The table below lists the work function, surface energy, density of states near the Fermi level and mean nearest-neighbour distance of 6 films with (110) faces, calculated with LDA in CP2K.

| crystal | crystal structure | film | work function (eV) | surface energy (J/m²) | DOS within 0.2 eV of the Fermi level (states/eV per atom) | mean nearest-neighbour distance (Å) |
|---|---|---|---|---|---|---|
| LaC2(110) | I4/mmm | 16.8 Å | 2.77 | 0.78 | 0.31 | 1.7252 |
| Al4Cu(110) | Immm | 9.0 Å | 4.07 | 0.96 | 0.38 | 2.6435 |
| YMg(110) | CsCl type | 10.8 Å | 3.92 | 1.09 | 1.19 | 3.2217 |
| AlCo(110) | CsCl type | 12.0 Å | 5.04 | 2.52 | 0.48 | 2.3839 |
| TiN(110) | rock salt | 7.5 Å | 3.35 | 3.37 | 0.49 | 1.9955 |
| Mo(110) | bcc | 11.2 Å | 5.09 | 3.43 | 0.79 | 2.6282 |

- The surface energy ranges from 0.78 J/m² for LaC2(110) to 3.43 J/m² for Mo(110).
- There is a general tendency for the surface energy to be higher in crystals whose density of states near the Fermi level is higher.
- The tendency does not hold for YMg(110) and TiN(110). Although the density of states near the Fermi level of YMg(110) is higher (1.19 states/eV per atom, compared with 0.49 states/eV per atom), its surface energy of 1.09 J/m² is lower than the 3.37 J/m² of TiN(110).